Worked example: work function and density of states near the Fermi level of films that contain titanium

Here 17 films that contain titanium are set out with their work function and density of states near the Fermi level. None of these figures is measured: each was computed with PBE in CP2K. The crystal structures had been relaxed beforehand with LDA.

<table>
<tr><th>crystal</th><th>crystal structure</th><th>film</th><th>work function (eV)</th><th>DOS within 0.2 eV of the Fermi level (states/eV per atom)</th></tr>
<tr><td>TiS(10-10)</td><td>NiAs type</td><td>13.8 Å</td><td>3.977</td><td>0.87</td></tr>
<tr><td>TiSi(001)</td><td>–</td><td>10 Å, Si at the surface</td><td>4.192</td><td>0.81</td></tr>
<tr><td>Ti2CN(11-20)</td><td>R-3m</td><td>7.5 Å</td><td>3.454</td><td>0.36</td></tr>
<tr><td>TiNb2Al9(100)</td><td>C2/m</td><td>20.4 Å</td><td>4.366</td><td>0.43</td></tr>
<tr><td>TiTaSi4(110)</td><td>F222</td><td>8.2 Å</td><td>4.340</td><td>0.51</td></tr>
<tr><td>TiAg(100)</td><td>P4/nmm</td><td>8.5 Å</td><td>3.660</td><td>0.82</td></tr>
<tr><td>TiTaNbC3(11-20)</td><td>P3m1</td><td>6.2 Å</td><td>4.040</td><td>0.46</td></tr>
<tr><td>HfTiSi3Ge(100)</td><td>C2</td><td>6.4 Å</td><td>4.180</td><td>0.56</td></tr>
<tr><td>TiWO4(100)</td><td>I-4m2</td><td>5.8 Å</td><td>4.168</td><td>0.34</td></tr>
<tr><td>TiTaAl4(010)</td><td>Amm2</td><td>7.7 Å</td><td>4.523</td><td>0.49</td></tr>
<tr><td>HfTi2(110)</td><td>C2/m</td><td>11.5 Å</td><td>3.372</td><td>1.21</td></tr>
<tr><td>TiSi2(010)</td><td>Fddd</td><td>10.2 Å</td><td>4.752</td><td>0.55</td></tr>
<tr><td>TiMoN2(10-10)</td><td>P-3m1</td><td>9.7 Å</td><td>4.097</td><td>0.44</td></tr>
<tr><td>Hf2Ti7(010)</td><td>Amm2</td><td>20.4 Å</td><td>4.176</td><td>1.19</td></tr>
<tr><td>TiN(001)</td><td>rock salt</td><td>18.8 Å</td><td>2.775</td><td>0.39</td></tr>
<tr><td>HfTiN2(010)</td><td>C2/m</td><td>6.1 Å</td><td>3.300</td><td>0.45</td></tr>
<tr><td>TiMo(110)</td><td>C2/m</td><td>9.8 Å</td><td>3.680</td><td>1.19</td></tr>
</table>

The work function is largest for TiSi2(010) (4.752 eV) and smallest for TiN(001) (2.775 eV). The density of states near the Fermi level does not follow the work function in any obvious way here.

Of the crystals listed, 4 contain nitrogen. Their mean work function is 3.407 eV, against 4.110 eV for the others. With work functions of 4.192 eV and 4.176 eV, TiSi(001) and Hf2Ti7(010) are close in work function. Their densities of states near the Fermi level, however, are 0.81 states/eV per atom and 1.19 states/eV per atom respectively.